## Calculated formation energy and maximum zone-centre phonon frequency without LO shift for crystals of space group Pmmm

Below you will find formation energy and maximum zone-centre phonon frequency without LO shift of 18 crystals of space group Pmmm. The numbers come from PET-OMat-S calculations run in UPET.

| crystal | formation energy (eV/atom) | max. phonon at Γ, no LO shift (cm⁻¹) |
|---|---|---|
| Pd5Pt | -0.02 | 205.3 |
| CoRu7 | 0.14 | 219.4 |
| CoNiPtRu | 0.08 | 230.9 |
| Co2NiPt | -0.05 | 238.3 |
| MnFe3Pd2Pt2 | -0.13 | 249.7 |
| Mn2FeNi3 | -0.03 | 260.7 |
| MnFe2Ni7Pt2 | -0.16 | 264.3 |
| Mn2NiPt | -0.20 | 267.1 |
| Ta2ZnSi | -0.09 | 307.4 |
| Al3GaCu2 | -0.02 | 337.9 |
| HfTiSi2 | -0.47 | 355.8 |
| Zr3NbSi4 | -0.50 | 364.7 |
| Co3PdSi8 | -0.40 | 378.7 |
| TiAlCoMo | -0.27 | 383.0 |
| Ti2V2PdSi3 | -0.48 | 390.1 |
| Ti2TaRuSi4 | -0.39 | 392.9 |
| Hf2TiNbN4 | -1.59 | 553.3 |
| VCr3C4 | -0.03 | 694.9 |

- The highest maximum zone-centre phonon frequency without LO shift in the table belongs to VCr3C4, at 694.9 cm⁻¹, and the lowest to Pd5Pt, at 205.3 cm⁻¹.
- Sorting by formation energy mostly sorts by maximum zone-centre phonon frequency without LO shift in reverse: crystals with a higher formation energy generally show a lower maximum zone-centre phonon frequency without LO shift.
- VCr3C4 goes against this: its formation energy is higher than that of HfTiSi2 (-0.03 eV/atom against -0.47 eV/atom), yet its maximum zone-centre phonon frequency without LO shift is higher (694.9 cm⁻¹ against 355.8 cm⁻¹).
- For maximum zone-centre phonon frequency without LO shift, the mean is 242.6 cm⁻¹ across the 6 crystals that contain platinum and 386.6 cm⁻¹ across the others.